Listed are 11 crystals that contain sulfur and their minimum optical phonon frequency, maximum zone-centre phonon frequency without LO shift, density and mean nearest-neighbour distance. The calculations used PBE+D3(BJ) and were carried out in CP2K.

| crystal | structure | min. optical phonon at Γ (cm⁻¹) | max. phonon at Γ, no LO shift (cm⁻¹) | density (g/cm³) | mean nearest-neighbour distance (Å) |
|---|---|---|---|---|---|
| SiS2 | I-42d | 132.6 | 548.8 | 2.4 | 2.14 |
| ZnS | wurtzite | 62.9 | 339.1 | 4.1 | 2.33 |
| CdZnS2 | P3m1 | 49.0 | 325.6 | 4.5 | 2.39 |
| Sb2S3 | R-3m | 62.0 | 292.2 | 4.8 | 2.72 |
| Zn2TeS | P3m1 | 45.7 | 298.9 | 5.1 | 2.41 |
| Cd4TeSeS2 | Pm | 25.0 | 266.6 | 5.3 | 2.59 |
| Cd6Te3SeS2 | P31m | 22.5 | 261.7 | 5.4 | 2.64 |
| In2TeS2 | I4/mmm | 46.0 | 278.5 | 5.9 | 2.83 |
| CdHgS2 | P3m1 | 26.8 | 286.5 | 6.0 | 2.56 |
| CdHgS2 | R3m | 26.7 | 289.3 | 6.1 | 2.55 |
| ZnPb3S4 | R-3m | −125.2 | 251.8 | 7.3 | 2.82 |

As a rule here, the minimum optical phonon frequency is lower in crystals whose density is higher. In2TeS2 and Cd4TeSeS2 go against this. Although In2TeS2 has the higher density of the two (5.9 g/cm³ and 5.3 g/cm³), its minimum optical phonon frequency of 46.0 cm⁻¹ is higher than the 25.0 cm⁻¹ of Cd4TeSeS2.

The tendency also fails for CdHgS2 (P3m1) and Cd6Te3SeS2. With 6.0 g/cm³ against 5.4 g/cm³, CdHgS2 (P3m1) has the higher density, but its minimum optical phonon frequency is higher: 26.8 cm⁻¹ compared with 22.5 cm⁻¹ for Cd6Te3SeS2. The density is highest for ZnPb3S4, at 7.3 g/cm³, and lowest for SiS2, at 2.4 g/cm³. A negative frequency in this table stands for an imaginary one. It means the structure is not stable in this form.